# Selected crystals that contain manganese and their calculated band gap on the k-point mesh and net spin moment per atom

This table gives calculated values of the band gap on the k-point mesh and net spin moment per atom for 8 crystals that contain manganese. The calculations used r2SCAN and were carried out in VASP. The calculations rest on crystal structures obtained beforehand by relaxation with PBE+U. Zero stands for any gap under 0.1 eV. The column for mean atomic mass is derived from the composition of each crystal rather than from the calculations.

```
crystal     structure  gap on the k-point mesh (eV)  net moment per atom (μB)  mean atomic mass (u)
MnAg3O3      P4_2/mnm                          0.00                       0.5                    61
Ba6VMn3O14       Amm2                          0.00                       0.4                    53
Sr3MnIrO7        I4mm                          0.00                       0.4                    52
KTa2MnO7       Pmc2_1                          0.45                       0.4                    52
RbKMnF5          C2/m                          0.00                       0.5                    34
Li4Mn3O6           P1                          0.00                       0.0                    22
MnBPO5         P3_121                          4.22                       0.2                    22
Li3MnF7           R3m                          2.32                       0.3                    19
```

The net spin moment per atom and the mean atomic mass vary largely in the same direction: a larger net spin moment per atom usually coincides with a higher mean atomic mass. RbKMnF5 and Ba6VMn3O14 do not follow the tendency. The net spin moment per atom is 0.5 μB for RbKMnF5 and 0.4 μB for Ba6VMn3O14, so larger for RbKMnF5, while the mean atomic mass of RbKMnF5 (34 u) is lower than that of Ba6VMn3O14 (53 u).

It should be recognized that such calculations cannot determine whether every crystal listed can actually be prepared. Several are known only from theory.